Films that contain tin: surface energy and mean nearest-neighbour distance

For 7 films that contain tin, the surface energy and mean nearest-neighbour distance were calculated with PET-OMat-S, using UPET 0.3.1. The results are given in the following table.

```
crystal           crystal structure    film  surface energy (J/m²)  mean nearest-neighbour distance (Å)
MnNi2Sn(110)                Heusler   6.4 Å                  1.292                                 2.54
Cu3Sn(100)                     Pmmn   4.3 Å                  0.967                                 2.60
Si3GeSnC3(11-20)               P3m1   8.5 Å                  0.948                                 1.96
NiPdSn2(100)                 Pmn2_1   3.9 Å                  0.890                                 2.55
SnSe(110)                 rock salt  10.6 Å                  0.361                                 2.91
CdSnSb2(11-20)                  R3m   7.1 Å                  0.319                                 2.82
HfSnSe4(001)                 I4_1/a   6.9 Å                  0.313                                 2.65
```

In general, the surface energy is lower where the mean nearest-neighbour distance is larger. SnSe(110) and HfSnSe4(001) do not follow the tendency. The mean nearest-neighbour distance is 2.91 Å for SnSe(110) and 2.65 Å for HfSnSe4(001), so larger for SnSe(110), while the surface energy of SnSe(110) (0.361 J/m²) is higher than that of HfSnSe4(001) (0.313 J/m²).